Collected here are the density, mean nearest-neighbour distance and formation energy of 10 crystals that contain niobium, as obtained from MACE-MPA-0 calculations in MACE 0.3.16. The mean atomic mass follows from the chemical formula alone and is not a result of the calculations.

| crystal | structure | mean atomic mass (u) | density (g/cm³) | mean nearest-neighbour distance (Å) | formation energy (eV/atom) |
|---|---|---|---|---|---|
| Cs4NbBiBr12 | R-3m | 99.6 | 3.96 | 2.9569 | -1.476 |
| NbAlTe2 | P-3m1 | 93.8 | 6.42 | 2.8992 | -0.120 |
| NbWMo | Fmm2 | 124.2 | 12.42 | 2.7376 | -0.068 |
| YNbN2 | P-6m2 | 52.5 | 6.99 | 2.2907 | -1.340 |
| Ba2HfNbO6 | P4/mmm | 64.2 | 7.29 | 2.2592 | -3.204 |
| Zr2TiNbN4 | Pmmm | 47.4 | 6.93 | 2.2149 | -1.527 |
| BaSr2Nb3O9 | P-3m1 | 49.0 | 5.89 | 2.2084 | -2.912 |
| Zr2NbO6 | P-3m1 | 41.3 | 6.16 | 2.1971 | -3.117 |
| Nb3Cr2N5 | C2/m | 45.3 | 7.35 | 2.0641 | -0.718 |
| TaNb5O15 | P1 | 42.2 | 5.18 | 1.9351 | -2.713 |

A tendency can be seen for the mean atomic mass to be higher in crystals whose mean nearest-neighbour distance is larger. For Cs4NbBiBr12 and NbWMo the tendency does not hold. With 2.9569 Å, the mean nearest-neighbour distance of Cs4NbBiBr12 is larger than the 2.7376 Å of NbWMo, yet its mean atomic mass, 99.6 u, is lower than 124.2 u. Among these crystals, the largest mean nearest-neighbour distance belongs to Cs4NbBiBr12 (2.9569 Å) and the smallest mean nearest-neighbour distance to TaNb5O15 (1.9351 Å).